# Table of formation energy, mean nearest-neighbour distance and maximum zone-centre phonon frequency without LO shift for crystals of space group Amm2

For 8 crystals of space group Amm2 I computed the formation energy, mean nearest-neighbour distance and maximum zone-centre phonon frequency without LO shift using r2SCAN as implemented in the unnamed plane-wave code. The values are collected below.

| crystal | formation energy (eV/atom) | mean nearest-neighbour distance (Å) | max. phonon at Γ, no LO shift (cm⁻¹) |
|---|---|---|---|
| CsSeN | 0.2030 | 2.1726 | 872 |
| HfTi3N2 | −1.4146 | 2.1019 | 614 |
| In4Sb3As | −0.2607 | 2.7475 | 194 |
| Al2In2BiP3 | −0.3229 | 2.4819 | 414 |
| In4SbAs3 | −0.3279 | 2.6687 | 212 |
| Ga4AsP3 | −0.5015 | 2.3703 | 363 |
| Ga4Sb3As | −0.2601 | 2.5615 | 233 |
| Al4Sb3As | −0.3296 | 2.5757 | 356 |

The highest maximum zone-centre phonon frequency without LO shift here belongs to CsSeN, at 872 cm⁻¹. At the other end is In4Sb3As, with 194 cm⁻¹. On the whole, the maximum zone-centre phonon frequency without LO shift is lower where the mean nearest-neighbour distance is larger. Compare CsSeN with HfTi3N2: the first has the larger mean nearest-neighbour distance (2.1726 Å against 2.1019 Å) and still the higher maximum zone-centre phonon frequency without LO shift (872 cm⁻¹ against 614 cm⁻¹). For the 5 entries that contain arsenic, the mean maximum zone-centre phonon frequency without LO shift comes to 272 cm⁻¹, compared with 633 cm⁻¹ for all others. The maximum zone-centre phonon frequency without LO shift drops steadily along Al4Sb3As 356 cm⁻¹, Ga4Sb3As 233 cm⁻¹, In4Sb3As 194 cm⁻¹.